I calculated the layer spacing and band gap of 9 sheets that contain sulfur with PBEsol+D3 in SIESTA 5.4.2, and the table below lists the results.

```
crystal                    form  layer spacing (Å)  band gap (eV)
InS                    3 layers              4.151           1.76
SnS2                   3 layers              5.567           1.17
Sn4Te3SeS4             2 layers              5.990           0.00
Ga4SeS3                2 layers              7.665           1.96
SiPbCS                 2 layers              7.860           0.31
Al2SeS                 2 layers              7.973           1.61
In3Se2S                2 layers              8.091           1.18
In4Se3S                2 layers              8.267           1.17
Ga2SeS      parallel, S over Se              8.428           1.99
```

In this set the band gap does not follow the layer spacing in any clear way. The largest band gap here belongs to Ga2SeS, at 1.99 eV. At the other end is Sn4Te3SeS4, with 0.00 eV. A similar layer spacing does not mean a similar band gap here: In4Se3S has 8.267 Å and 1.17 eV, Ga2SeS has 8.428 Å and 1.99 eV.